The table lists 8 crystals of space group P4/nmm that contain oxygen together with their band gap, lattice parameter a and density, as calculated with optB88-vdW in SIESTA. We did not calculate the mean atomic mass. It is simply worked out from the formula.

| crystal | mean atomic mass (u) | band gap (eV) | a (Å) | density (g/cm³) |
|---|---|---|---|---|
| GeO | 44 | 1.18 | 3.6719 | 4.84 |
| PbO | 112 | 1.41 | 4.1165 | 8.63 |
| SrO | 52 | 3.25 | 4.4426 | 5.13 |
| LaIO | 94 | 3.18 | 4.1697 | 5.85 |
| BaO | 77 | 3.44 | 4.7008 | 6.19 |
| SnO | 67 | 0.49 | 3.9169 | 5.85 |
| BiIO | 117 | 1.34 | 4.0673 | 7.63 |
| YIO | 77 | 3.35 | 3.9388 | 5.36 |

As a rough rule here, the larger the lattice parameter a, the larger the band gap. PbO and YIO go against this. The lattice parameter a of PbO is larger (4.1165 Å versus 3.9388 Å), but its band gap, 1.41 eV, is smaller than the 3.35 eV of YIO. SnO and YIO have almost the same lattice parameter a (3.9169 Å and 3.9388 Å), but their band gap differs clearly, 0.49 eV against 3.35 eV.